Crystals of space group C2/c: mean nearest-neighbour distance and formation energy from calculation

Using VASP, the mean nearest-neighbour distance and formation energy of the 8 crystals of space group C2/c collected in this table were computed with r2SCAN.

| crystal | mean nearest-neighbour distance (Å) | formation energy (eV/atom) |
|---|---|---|
| AgAuPt | 2.816 | -0.013 |
| K2Bi4S7 | 2.654 | -0.698 |
| SiSn | 2.490 | 0.215 |
| HfPt2SnS8 | 2.429 | -0.764 |
| Na3BS3 | 2.243 | -1.146 |
| Ta3NbN4 | 2.204 | -1.284 |
| Ag2PbO2 | 2.124 | -0.666 |
| CaSn2O5 | 2.010 | -2.163 |

The lowest formation energy is found for CaSn2O5 (-2.163 eV/atom), the highest formation energy for SiSn (0.215 eV/atom). In most cases, a larger mean nearest-neighbour distance goes together with a higher formation energy. This does not hold for HfPt2SnS8 compared with Ag2PbO2. With a larger mean nearest-neighbour distance, 2.429 Å versus 2.124 Å, HfPt2SnS8 nonetheless has a lower formation energy, -0.764 eV/atom versus -0.666 eV/atom.